I've put the density of states near the Fermi level, density and formation energy of 15 crystals that contain tantalum into the table below. The figures come from MS2 calculations run in VASP 6.6.1. The mean atomic mass follows from the formula alone and needs no calculation of this kind.

```
crystal            DOS within 0.2 eV of the Fermi level (states/eV per atom)  density (g/cm³)  formation energy (eV/atom)  mean atomic mass (u)
Ti2TaMoSi4 (Pmm2)                                                       0.41              6.8                      −0.297                    61
TaSiC2 (Pmm2)                                                           0.31              8.5                       0.518                    58
TaNbN2 (P-6m2)                                                          0.05             11.7                      −1.241                    75
TiTaRu2 (P4/mmm)                                                        0.68             12.1                      −0.569                   108
TaGe (rock salt)                                                        0.60             12.1                       0.097                   127
ZrTa3C4 (Cmmm)                                                          0.30             12.4                      −0.689                    85
TaNb (Cmmm)                                                             1.41             12.7                       0.004                   137
TaMo2 (P4/mmm)                                                          0.47             12.8                      −0.154                   124
Ta3NbC4 (Cmmm)                                                          0.32             12.8                      −0.554                    85
Ta3Mo5 (Pmmm)                                                           0.54             13.1                      −0.121                   128
TaMo (P4/nmm)                                                           0.61             14.0                      −0.132                   138
TaO (rock salt)                                                         0.63             14.8                      −0.948                    98
Ta3WC4 (Pm-3m)                                                          0.34             14.9                      −0.343                    97
TaN (WC type)                                                           0.03             15.1                      −1.213                    97
TaCo2Ir (P4/mmm)                                                        0.49             16.1                      −0.415                   123
```

Of all the crystals here, TaNb has the highest density of states near the Fermi level (1.41 states/eV per atom) and TaN the lowest (0.03 states/eV per atom). On the whole, crystals with a higher mean atomic mass also have a higher density of states near the Fermi level, though not without exceptions. TaN has a higher mean atomic mass than Ti2TaMoSi4 (97 u against 61 u), but its density of states near the Fermi level, 0.03 states/eV per atom, is lower than that of Ti2TaMoSi4, 0.41 states/eV per atom. TaO and TaN have almost the same mean atomic mass (98 u and 97 u), but their density of states near the Fermi level differs clearly (0.63 states/eV per atom against 0.03 states/eV per atom).